## Volumes per atom of crystals of space group Cm

The table below lists the volumes per atom of 19 crystals of space group Cm, calculated with PET-OMAD-S in UPET 0.3.1. Unlike the other columns, the mean atomic mass comes from the formula alone and not from the calculations.

| crystal | volume per atom (Å³) | mean atomic mass (u) |
|---|---|---|
| Hg6Te5Se | 33.64 | 160 |
| Sb4Te3Se3 | 28.87 | 111 |
| Al2Ga3Sb5 | 28.76 | 87 |
| AlIn3As4 | 26.80 | 84 |
| ZnHgS2 | 22.06 | 83 |
| Ga3SbAs2 | 24.59 | 80 |
| ZrCu | 16.86 | 77 |
| Zr3Ti2Pb5O15 | 13.59 | 66 |
| Ga3In3AsP5 | 23.06 | 65 |
| NaLiAs2Se4 | 22.42 | 62 |
| Al4SbAs3 | 24.35 | 57 |
| Si3Ge5 | 21.60 | 56 |
| ZrHf2SiO8 | 12.33 | 50 |
| InB2AsN2 | 16.09 | 40 |
| MgZn2O3 | 11.85 | 34 |
| AlGa3O6 | 10.33 | 33 |
| ScGaO3 | 11.14 | 33 |
| GaInB6P4N4 | 11.59 | 27 |
| ScAl7N8 | 10.90 | 22 |

No crystal here exceeds Hg6Te5Se in volume per atom, and none falls below AlGa3O6, whose value of 10.33 Å³ compares with 33.64 Å³ for Hg6Te5Se. Sorting the table by mean atomic mass shows the volume per atom changing in the same direction in most cases, if not in all. Among the crystals that break the pattern are ZrCu and Al4SbAs3, where a higher mean atomic mass for ZrCu (77 u against 57 u) goes with a smaller volume per atom (16.86 Å³ against 24.35 Å³). Although Zr3Ti2Pb5O15 and Ga3In3AsP5 are almost equal in mean atomic mass (66 u and 65 u), they differ markedly in volume per atom (13.59 Å³ and 23.06 Å³). Taking only the 3 crystals that contain selenium, the volume per atom averages 28.31 Å³, whereas the others average 17.87 Å³.

It should be kept in mind that calculations like these cannot tell whether all of the crystals are realisable, and some have never been made.